# Band gaps of crystals of space group C2/m

For 8 crystals of space group C2/m, the table gives the band gaps as calculated with HSE03. The calculations were run in VASP 6.6.1. The crystal structures were relaxed beforehand with a different method, rev-vdW-DF2. The mean atomic mass needs no calculation of this kind, since it follows from the formula of each crystal.

| crystal | mean atomic mass (u) | band gap (eV) |
|---|---|---|
| Ga4Te3Se3 | 90 | 0.00 |
| PtSnSe3S | 97 | 0.75 |
| TiSn2S6 | 53 | 0.78 |
| Zr2TiS6 | 47 | 0.97 |
| Hf2TiS6 | 66 | 0.99 |
| CrPS4 | 35 | 1.79 |
| MnPS3 | 36 | 2.45 |
| CrCl3 | 40 | 3.50 |

Crystals with a higher mean atomic mass mostly have a smaller band gap. This does not hold for CrCl3 and CrPS4. Although CrCl3 has a higher mean atomic mass, 40 u against 35 u, its band gap of 3.50 eV is larger than the 1.79 eV of CrPS4.